### Refractive index at 589 nm and extinction coefficient at 589 nm across crystals that contain phosphorus

For 7 crystals that contain phosphorus I calculated the refractive index at 589 nm and extinction coefficient at 589 nm with r2SCAN (shifted to the evGW0@r2SCAN gap), using VASP, and collected the results in the table below.

```
crystal           refractive index at 589 nm  extinction coefficient at 589 nm
Ge2PN3 (P2_1)                            3.2                             0.000
Si2PN3 (P2_1)                            2.6                             0.000
MgP4 (P2_1/c)                            3.3                             0.070
Mg2AsP7 (P1)                             3.4                             0.112
Sc2In2P3F3 (C2)                          3.2                             0.210
MgAs2P2 (P2_1/c)                         3.6                             0.236
MgAs3P (Pc)                              3.8                             0.355
```

On the whole, refractive index at 589 nm and extinction coefficient at 589 nm rise together here. Where the refractive index at 589 nm is higher, the extinction coefficient at 589 nm is usually higher as well. For MgP4 and Sc2In2P3F3, the refractive index at 589 nm is 3.3 and 3.2, and the extinction coefficient at 589 nm is 0.070 and 0.210. Here the crystal with the higher refractive index at 589 nm has the lower extinction coefficient at 589 nm, against the tendency. The mean extinction coefficient at 589 nm is 0.234 for the 3 crystals that contain arsenic and 0.070 for all the others.